For 16 crystals of two elements, Quantum ESPRESSO 7.5 calculations at the PBEsol level give the formation energy and volume per atom shown below. Mean atomic masses are fixed by the formulas and need no calculation.

| crystal | formation energy (eV/atom) | mean atomic mass (u) | volume per atom (Å³) |
|---|---|---|---|
| BeF2 (P6_222) | -3.258 | 16 | 12.33 |
| Nb15In (Pm-3m) | -0.006 | 94 | 17.69 |
| SrLa (Cmmm) | 0.186 | 113 | 41.47 |
| YCu (Pnma) | -0.252 | 76 | 20.64 |
| Al3Ag (I4/mmm) | 0.008 | 47 | 16.43 |
| CdCu (CsCl type) | 0.046 | 88 | 15.27 |
| ZrSe2 (Pca2_1) | -1.241 | 83 | 22.43 |
| V3Si (Pm-3n) | -0.516 | 45 | 12.56 |
| AlSb (zinc blende) | -0.125 | 74 | 29.15 |
| Ga2Sn (P6_3/mmc) | 0.036 | 86 | 20.99 |
| Ru2Si3 (P-4c2) | -0.672 | 57 | 13.60 |
| AlAg (Fd-3m) | 0.080 | 67 | 16.69 |
| SbAs (CsCl type) | 0.271 | 98 | 22.03 |
| NbCu (CsCl type) | 0.187 | 78 | 14.69 |
| YSb (CsCl type) | -0.881 | 105 | 26.32 |
| FeCo (P2/c) | 0.017 | 57 | 10.92 |

- Volume per atom ranges from 10.92 Å³ for FeCo to 41.47 Å³ for SrLa.
- By and large, the crystals with the higher mean atomic mass are also those with the larger volume per atom.
- Compare Nb15In with AlSb. With 94 u, Nb15In has the higher mean atomic mass (against 74 u), yet its volume per atom of 17.69 Å³ is smaller than the 29.15 Å³ of AlSb.
- Mean volume per atom: 25.83 Å³ for the 3 crystals that contain antimony, 18.13 Å³ for the rest.